**The effective hole mass and band gap of crystals that contain oxygen**

For 16 crystals that contain oxygen, the effective hole mass and band gap were calculated with PBEsol, using SIESTA. The results are collected in the table that follows. The mean atomic mass in the table is not a result of the calculations. It follows directly from the chemical formula.

```
crystal      structure  mean atomic mass (u)  hole mass (mₑ)  band gap (eV)
Rb2WO4          spinel                    60           2.774           4.46
LaScO3             R3c                    46           1.070           4.19
LuYO3           P2_1/m                    62           0.845           4.13
LaYAl2O6        P4/mmm                    38           0.828           3.07
Hf2SnPb3O9        P3m1                    83           0.881           2.94
Li2TaNbO6          R-3                    38           1.683           2.75
CaMo2PbO8          I-4                    47           1.888           2.60
Mg3ZnO4           Imm2                    25           1.874           2.39
MgTaNbO6       P-42_1m                    44           1.827           2.32
PbSbAsO6         P-31c                    56           0.651           1.97
Pb2SbAs3O12       P312                    53           0.631           1.93
SiGe2SnO8         Cmm2                    35           1.371           1.49
Zr2GeSnO8         P2/m                    42           1.779           1.47
ZrSi2GeO8           Pm                    29           1.672           1.38
MgZn4O5            I-4                    37           0.586           1.29
GaInGeO4           R3m                    46           3.314           0.57
```

The mean atomic mass does not appear to follow the effective hole mass in any recognisable way here. The spread in effective hole mass is bounded by MgZn4O5, at 0.586 mₑ, and GaInGeO4, at 3.314 mₑ.

Calculations of this kind cannot show whether all of these crystals can actually be made, and some of them exist only on paper.